The table below gives calculated values of the Young's modulus and band gap for 12 crystals of three elements. All calculations used rVV10 as implemented in the unnamed code.

```
crystal,structure,Young's modulus (GPa),band gap (eV)
SnSiO4,Cmmm,300,1.63
B2PN,C2/m,143,0.71
W4TeS7,P3m1,93,0.20
NbMoS4,P-6m2,73,0.00
W4Te5S3,Cm,71,0.68
NbWSe4,P-6m2,68,0.00
HfSeS,Cm,59,0.72
PdSe2O5,C2/c,46,0.82
Ag2WSe4,I-42m,34,0.98
ThCaBr6,Pmma,30,2.09
HgGeS,P3m1,16,0.46
PbHCl2,P2_1/c,15,0.63
```

Separating the 5 crystals that contain sulfur from the rest gives mean band gaps of 0.41 eV and 0.98 eV, respectively. For these crystals, knowing the Young's modulus gives little indication of the band gap.